## Table of basal-plane product of resistivity and mean free path, basal-plane Drude plasma energy and transverse speed of sound for elemental crystals

I calculated the basal-plane product of resistivity and mean free path, basal-plane Drude plasma energy and transverse speed of sound for 10 elemental crystals with r2SCAN, using the unnamed plane-wave code, and list the results below.

```
crystal  structure  basal-plane product of resistivity and mean free path (×10⁻¹⁶ Ω m²)  basal-plane Drude plasma energy (eV)  transverse speed of sound (km/s)
Al             hcp                                                                  5.1                                 12.47                               3.3
Ru             hcp                                                                  5.2                                  8.64                               4.1
Tc             hcp                                                                  5.6                                  7.72                               3.6
Os             hcp                                                                  6.5                                  8.09                               3.5
Re             hcp                                                                  7.3                                  7.01                               2.9
Ag             hcp                                                                  8.3                                  9.28                               1.7
Au        P6_3/mmc                                                                  8.4                                  9.07                               1.0
Ag        P6_3/mmc                                                                  8.6                                  9.11                               1.7
Na             hcp                                                                 14.3                                  6.11                               1.7
Hf          P6/mmm                                                                 16.6                                  3.56                               2.3
```

At the top end of transverse speed of sound is Ru with 4.1 km/s. At the bottom end is Au with 1.0 km/s. On the whole, the transverse speed of sound falls as the basal-plane product of resistivity and mean free path rises, though not for every pair. Hf and Au go against this: Hf has the larger basal-plane product of resistivity and mean free path of the two (16.6 ×10⁻¹⁶ Ω m² against 8.4 ×10⁻¹⁶ Ω m²), yet its transverse speed of sound is higher (2.3 km/s against 1.0 km/s). There is a further exception in my results. For Tc I obtain a basal-plane product of resistivity and mean free path of 5.6 ×10⁻¹⁶ Ω m² and a transverse speed of sound of 3.6 km/s, whereas for Al the values are 5.1 ×10⁻¹⁶ Ω m² and 3.3 km/s. So Tc has the larger basal-plane product of resistivity and mean free path, yet its transverse speed of sound is higher than that of Al.